Crystals that contain germanium: volume per atom and density

The table below lists volume per atom and density for 14 crystals that contain germanium. All values were calculated at the MACE-MPA-0+D3(BJ) level with MACE.

| crystal | volume per atom (Å³) | density (g/cm³) |
|---|---|---|
| LiGeBO4 (I-4) | 10.150 | 3.6 |
| Zn4SiGeSn2O12 (R3) | 10.313 | 6.4 |
| HfGeO4 (I4_1/a) | 10.391 | 8.4 |
| Mg2SiGeO6 (Cc) | 10.657 | 3.8 |
| CaLiGeHO4 (P2_1) | 11.538 | 3.3 |
| Ge2SiN4 (P2_1/m) | 11.740 | 4.6 |
| ZnGeN2 (R3m) | 11.846 | 5.8 |
| HfGeSn2O8 (I-4m2) | 12.566 | 6.8 |
| SiGeO4 (P2) | 13.214 | 3.4 |
| Ti3Pt3Si2Ge (P-6) | 14.629 | 10.8 |
| Ge2SnO6 (C2) | 14.830 | 4.5 |
| SiGeO4 (C2/c) | 15.213 | 3.0 |
| Ti2GeO6 (C222) | 18.933 | 2.6 |
| Sr3GeO (Pm-3m) | 24.817 | 4.7 |

No clear relation between the density and the volume per atom is apparent in this table. The relation used is density = mean atomic mass / volume per atom. With u and Å³ as units, the conversion factor to g/cm³ is 1.6605. In this table the volume per atom is largest for Sr3GeO and smallest for LiGeBO4, with values of 24.817 Å³ and 10.150 Å³.